**Maximum gap near the Fermi level and maximum atomic spin moment of point defects in crystals that contain oxygen**

Here are 14 point defects in crystals that contain oxygen, each with its maximum gap near the Fermi level and maximum atomic spin moment as calculated with optB86b-vdW in VASP 6.6.1. All structures had been relaxed with r2SCAN before these calculations.

```
crystal,crystal structure,defect,max. gap near the Fermi level (eV),max. spin moment of an atom (μB)
Ni2SiO4,spinel,"Cl-doped, cell of 28 atoms",0.61,1.529
BaCu2O2,I4_1/amd,"Cd-doped, cell of 30 atoms",0.94,0.137
BaO2,I4/mmm,"far pair of B dopants, cell of 24 atoms",2.01,0.128
ZrTi3O8,P2/m,"O vacancy (site 2 of 4), cell of 47 atoms",2.26,0.001
CaGa2O4,spinel,"Na-doped, cell of 28 atoms",2.78,0.167
ZrHf2TiO8,P-42m,"Hf vacancy, cell of 23 atoms",2.89,0.489
Mg2SiO4,P-3m1,"Bi-doped, cell of 42 atoms",3.04,0.249
CaMoO4,I4_1/a,"Sc-doped, cell of 48 atoms",3.10,0.293
ZrHf3O8,Amm2,"Hf vacancy (site 1 of 2), cell of 23 atoms",3.18,0.590
HfO2,P4_2/nmc,"Hf vacancy, cell of 23 atoms",3.40,0.591
RbReO4,I4_1/a,"W-doped, cell of 48 atoms",4.01,0.201
Mg2HfGeO6,R3,"Al-doped, cell of 40 atoms",4.13,0.119
Al2O3,R-3c,"Hg-doped, cell of 70 atoms",4.29,0.192
BeO,wurtzite,"P-doped, cell of 72 atoms",4.59,0.325
```

The range of maximum atomic spin moment runs from 0.001 μB for the O vacancy in ZrTi3O8 up to 1.529 μB for Cl-doped Ni2SiO4. The maximum atomic spin moment does not follow the maximum gap near the Fermi level in any clear way.